**Ionisation energy and effective hole mass of single layers that contain sulfur**

Here we look at 14 single layers that contain sulfur. For each of them the table gives the ionisation energy and effective hole mass, calculated with PBE in GPAW.

\begin{tabular}{lrr}
\hline
crystal & ionisation energy (eV) & hole mass (mₑ) \\
\hline
Pb4S3O & 3.9 & 0.3 \\
Pb2SO & 4.2 & 0.5 \\
SnS & 4.6 & 0.2 \\
ReMoS4 & 4.7 & 1.1 \\
Bi2Sb2Te4SeS & 5.2 & 0.5 \\
PdPtSe2S2 & 5.3 & 1.6 \\
Mo2TeS3 & 5.4 & 4.1 \\
Ga2TeS & 5.6 & 0.2 \\
BiSbSeS2 & 5.8 & 1.7 \\
HfSeS & 5.8 & 0.2 \\
Mg2GeSe6S & 6.1 & 0.6 \\
Sn3Se4S2 & 6.1 & 0.4 \\
GaInS2 & 6.3 & 3.4 \\
ZrSn3S8 & 6.6 & 0.4 \\
\hline
\end{tabular}

The effective hole mass and the ionisation energy seem to vary independently of each other in this table.